The following table brings together 11 crystals of two elements, with estimated Vickers hardness, Debye temperature and Poisson's ratio for each, as calculated with PBEsol in the unnamed program.

```
crystal,structure,estimated Vickers hardness (GPa),elastic Debye temperature (K),Poisson's ratio
GeSn,P2_1,4.26,238.0,0.2507
GeSn,wurtzite,4.80,258.6,0.2501
Ge3Sn,P-4m2,5.43,288.0,0.2444
SiGe7,P-43m,7.66,373.0,0.2115
Si3Sn,C2/m,7.18,418.7,0.2422
SiGe,wurtzite,8.58,451.6,0.2160
Si3Ge,C2/m,8.91,519.7,0.2249
Si13Ge,R3,9.19,589.3,0.2292
Si11C,P3m1,8.88,618.1,0.2517
Si5C7,C2,26.54,1139.8,0.1868
GeC7,P-43m,48.30,1419.1,0.1378
```

The Debye temperature spans a range from 238.0 K for GeSn (P2_1) up to 1419.1 K for GeC7. As a rule, crystals with a higher Debye temperature here also have a higher estimated Vickers hardness, though the pattern is not without exceptions. Si3Sn and SiGe7 go against the tendency: Si3Sn has the higher Debye temperature of the two (418.7 K against 373.0 K), while its estimated Vickers hardness is lower (7.18 GPa against 7.66 GPa). A mean Debye temperature of 1059.0 K for the 3 crystals that contain carbon stands against 392.1 K for all the others.